# Calculated values of maximum zone-centre phonon frequency without LO shift and lattice parameter a for crystals of the CdI2 type

The maximum zone-centre phonon frequency without LO shift and lattice parameter a of 15 crystals of the CdI2 type were computed at the PBEsol level with SIESTA. The table below gives the results.

```
crystal  max. phonon at Γ, no LO shift (cm⁻¹)  a (Å)
BaSi2                                  410.79   4.06
Al2Ge                                  296.26   2.93
ZnAl2                                  291.31   2.79
MgAl2                                  289.73   2.96
Al2Sn                                  283.76   3.16
Al2Ga                                  276.70   2.86
Al2Cd                                  276.50   2.91
Al2In                                  266.38   3.02
Cu2Au                                  253.60   2.74
CaGe2                                  236.87   4.03
SrGe2                                  221.14   4.14
AuPd2                                  201.22   2.80
PdTe2                                  179.67   4.06
Ag2Au                                  170.36   2.89
In2Au                                  150.09   3.47
```

The lattice parameter a and the maximum zone-centre phonon frequency without LO shift showed no evident connection across these crystals. Of all entries, SrGe2 gave the largest lattice parameter a (4.14 Å) and Cu2Au the smallest (2.74 Å). For Al2Ga the lattice parameter a was 2.86 Å and the maximum zone-centre phonon frequency without LO shift 276.70 cm⁻¹. For Ag2Au the lattice parameter a was close, at 2.89 Å, but the maximum zone-centre phonon frequency without LO shift was 170.36 cm⁻¹. The mean lattice parameter a was 2.95 Å for the 7 crystals that contain aluminium and 3.52 Å for all other entries.